For 8 selenium-doped crystals, the table gives the distance to the site's neighbours, gap between filled and empty levels and substitution energy as calculated with r2SCAN+D3(BJ) in the unnamed code.

| crystal | crystal structure | defect | mean distance to neighbours (Å) | gap between filled and empty levels (eV) | substitution energy (eV) |
|---|---|---|---|---|---|
| Ti4Bi2O11 | C2/m | Se-doped, cell of 34 atoms | 2.49 | 2.338 | 5.3 |
| GeO2 | P4_2/mnm | Se-doped, cell of 48 atoms | 1.99 | 2.205 | 5.5 |
| Sb2S3 | Pnma | Se-doped, cell of 40 atoms | 2.66 | 1.463 | 0.2 |
| CdCu2SiS4 | Pmn2_1 | Se-doped, cell of 32 atoms | 2.43 | 1.456 | 0.5 |
| SiS2 | CdI2 type | Se-doped, cell of 54 atoms | 2.42 | 1.597 | 0.6 |
| ZnAg2SiS4 | Pc | Se-doped, cell of 32 atoms | 2.50 | 2.230 | 0.5 |
| MgAl2O4 | Cmcm | Se-doped, cell of 70 atoms | 2.26 | 4.294 | 8.3 |
| InSbS | C2/m | Se-doped, cell of 36 atoms | 2.67 | 1.205 | 0.2 |

For the 5 crystals that contain sulfur, the substitution energy averages 0.4 eV. The other crystals average 6.4 eV. In most cases, a crystal with a higher substitution energy has a smaller distance to the site's neighbours. Against this tendency, Se-doped Ti4Bi2O11 has a higher substitution energy than Se-doped CdCu2SiS4 (5.3 eV against 0.5 eV) and still a larger distance to the site's neighbours (2.49 Å against 2.43 Å). All defects here are neutral. Their energies refer to atoms exchanged with the pure elements.